**Crystals that contain nitrogen compared by band gaps**

This entry covers 15 crystals that contain nitrogen. Their band gaps come from LDA calculations run in ABINIT 10.8.3. Each crystal structure had first been relaxed with PBEsol, and these calculations build on that. Unlike the other columns, the mean atomic mass is not computed but simply read off from the formula.

| crystal | structure | band gap (eV) | mean atomic mass (u) |
|---|---|---|---|
| NbN | rock salt | 0.000 | 53.46 |
| Hf2NbCN2 | I4mm | 0.000 | 81.65 |
| Na2LiN3O6 | Imm2 | 2.014 | 15.91 |
| Al2GaN3 | P3m1 | 3.056 | 27.62 |
| InBN2 | P-4m2 | 0.894 | 38.41 |
| B2PN | P-4m2 | 0.410 | 16.65 |
| GaN | rock salt | 0.410 | 41.87 |
| YGa2N3 | Immm | 0.968 | 45.06 |
| YN | WC type | 0.000 | 51.46 |
| LiNO2 | Imm2 | 1.913 | 13.24 |
| YN | P6_3/mmc | 0.591 | 51.46 |
| NaTaN2 | R-3m | 1.247 | 57.99 |
| NbN | NiAs type | 0.000 | 53.46 |
| Si3N4 | P6_3/m | 4.170 | 20.04 |
| Sc3InN | Pm-3m | 0.000 | 52.74 |

In general, where the band gap is larger, the mean atomic mass is lower, with some exceptions. NaTaN2 and B2PN go against this: NaTaN2 has a band gap of 1.247 eV and B2PN one of 0.410 eV, but the mean atomic mass is 57.99 u for NaTaN2 and 16.65 u for B2PN, so that of NaTaN2 is higher. Averaged over the 3 crystals that contain niobium, the band gap is 0.000 eV. For the rest it is 1.306 eV.